# Table of lattice parameter a and minimum direct gap: crystals of space group I-4 that contain tellurium

This entry records lattice parameter a and minimum direct gap for 8 crystals of space group I-4 that contain tellurium. None of the values are measured: each comes from a PBE calculation in the unnamed plane-wave code.

| crystal | a (Å) | minimum direct gap (eV) |
|---|---|---|
| KIn2AgTe4 | 7.173 | 0.47 |
| Li2CdSiTe4 | 6.460 | 1.74 |
| GaInHgTe4 | 6.415 | 0.61 |
| AlGaAg2Te4 | 6.408 | 0.57 |
| ZnHgSiTe4 | 6.403 | 1.07 |
| LiIn2CuTe4 | 6.371 | 0.57 |
| Ga2CdTe4 | 6.267 | 1.05 |
| Ga2HgTe4 | 6.262 | 0.67 |

In this table there is no clear relation between lattice parameter a and minimum direct gap.